### Calculated density of states near the Fermi level, maximum atomic spin moment and degree of spin polarisation near the Fermi level of crystals that contain iron

Calculated values of density of states near the Fermi level, maximum atomic spin moment and degree of spin polarisation near the Fermi level for 7 crystals that contain iron are collected in the table. The calculations used PBEsol in the unnamed plane-wave code. The crystal structures were relaxed beforehand with another method, PBE. Mean atomic masses are taken from the formula and are not results of the calculations.

| crystal | DOS within 0.2 eV of the Fermi level (states/eV per atom) | mean atomic mass (u) | max. spin moment of an atom (μB) | degree of spin polarisation (%) |
|---|---|---|---|---|
| Fe2Ni (I4/mmm) | 0.82 | 57 | 2.5 | 34.7 |
| Fe2CoNi (Cm) | 0.92 | 57 | 2.6 | 60.1 |
| Fe4Ni3 (R-3m) | 0.94 | 57 | 2.6 | 56.5 |
| Fe4Pd3 (R-3m) | 1.02 | 78 | 2.9 | 68.7 |
| Fe4Co3 (R-3m) | 1.16 | 57 | 2.5 | 56.0 |
| FeCoNi (I4mm) | 1.31 | 58 | 2.7 | 76.7 |
| MnFeNi (I4mm) | 1.43 | 56 | 2.2 | 40.5 |

The maximum atomic spin moment and the mean atomic mass tend to rise together: a crystal whose maximum atomic spin moment is larger usually has a higher mean atomic mass. With 2.9 μB, Fe4Pd3 has the largest maximum atomic spin moment in the table, while MnFeNi has the smallest, 2.2 μB.